Using GPAW with PBEsol, we computed the distance to the site's neighbours and change in volume per atom of 12 point defects in crystals that contain oxygen, and the table reports the results.

```
crystal     crystal structure                                                               defect  mean distance to neighbours (Å)  change in volume (%)
Ta2O5                    C2/m                                                                 5% N                            1.986                 2.410
AlInCO                   P3m1                                           Cd-doped, cell of 36 atoms                            2.275                -0.045
PbTiO3                   P4mm                                                              16.7% H                            2.026                -3.246
CoCO3                    R-3c                                           In-doped, cell of 40 atoms                            2.153                 2.618
TiGe3O8                  C2/m                                                              4.17% N                            1.944                 0.583
ScAlO3                    R3m                                           Ti-doped, cell of 35 atoms                            2.061                -0.713
TiO2                 P4_2/mnm                                            V-doped, cell of 24 atoms                            1.947                -0.222
MgZn2Cd3O6               P3m1                                                               25% Cu                            1.990                -0.387
La2O3                   P-3m1  N-doped, +1.5% biaxial strain in the (0001) plane, cell of 30 atoms                            2.745                 0.497
GeO2                 P4_2/mnm                       25% F, −1.6% biaxial strain in the (001) plane                            2.054                 9.870
YAl3O6                     R3                                                             8.33% Ge                            2.070                 2.294
ZrO2                     Ccce    Nb-doped, +2% biaxial strain in the (110) plane, cell of 24 atoms                            2.005                -0.404
```

For these crystals, knowing the change in volume per atom says little about the distance to the site's neighbours. The distance to the site's neighbours ranges from 1.944 Å for TiGe3O8 with 4.17% N to 2.745 Å for N-doped La2O3.